The entries in the table are the formation energy and lattice parameter c of 6 crystals of space group Pm that contain gold, computed with r2SCAN in the unnamed code.

| crystal | formation energy (eV/atom) | c (Å) |
|---|---|---|
| CuAg3Au2Sn2 | 0.002 | 6.1115 |
| Ag5AuSn2 | -0.006 | 6.0353 |
| In2AgAu5O4 | -0.157 | 6.0467 |
| Al2AgAu | -0.207 | 6.5750 |
| Ca3Ag2AuSb2P | -0.836 | 7.3703 |
| Y2Au2SO3 | -2.130 | 6.9566 |

On the whole, the formation energy is lower where the lattice parameter c is larger. CuAg3Au2Sn2 and Ag5AuSn2 go against this trend. CuAg3Au2Sn2 has the larger lattice parameter c of the two (6.1115 Å against 6.0353 Å), yet its formation energy, 0.002 eV/atom, is higher than that of Ag5AuSn2, -0.006 eV/atom. Of the crystals listed, CuAg3Au2Sn2 has the highest formation energy, 0.002 eV/atom, and Y2Au2SO3 the lowest, -2.130 eV/atom. Whether each of these crystals can be made is a question these calculations do not answer, and some of them exist only on paper.